## Density and mean nearest-neighbour distance across crystals that contain tin

Take 9 crystals that contain tin. Their density and mean nearest-neighbour distance were worked out with SevenNet-l3i5 in SevenNet, and that is what the table shows. We didn't calculate the mean atomic mass. You can read it off the chemical formula.

| crystal | structure | density (g/cm³) | mean nearest-neighbour distance (Å) | mean atomic mass (u) |
|---|---|---|---|---|
| ZnSn3 | P6_3/mmc | 6.869 | 3.21 | 105 |
| Ca2SnPBr3 | P4/mmm | 3.769 | 2.90 | 67 |
| AgSn | NiAs type | 7.866 | 2.87 | 113 |
| CoAuSn8 | C222 | 8.161 | 2.71 | 121 |
| Co2NiCuSn4 | C2/m | 8.367 | 2.55 | 89 |
| ZnSnAs2 | P-4m2 | 5.242 | 2.54 | 83 |
| SnPbSeO2 | P4/mmm | 7.698 | 2.39 | 87 |
| ZrSnO3 | P4mm | 5.685 | 2.12 | 52 |
| Sn2CO6 | C222 | 3.777 | 1.64 | 38 |

Co2NiCuSn4 comes out with the highest density in the table, 8.367 g/cm³, while Ca2SnPBr3 has the lowest, 3.769 g/cm³. There is a tendency here: where the density is higher, the mean atomic mass is usually higher too.

An exception is Co2NiCuSn4: its density is higher than that of AgSn (8.367 g/cm³ against 7.866 g/cm³), yet its mean atomic mass is lower (89 u against 113 u). AgSn is less dense than Co2NiCuSn4 even though its atoms are heavier, and the reason is that they take up more room, with a volume per atom of 23.9 Å³ against 17.7 Å³.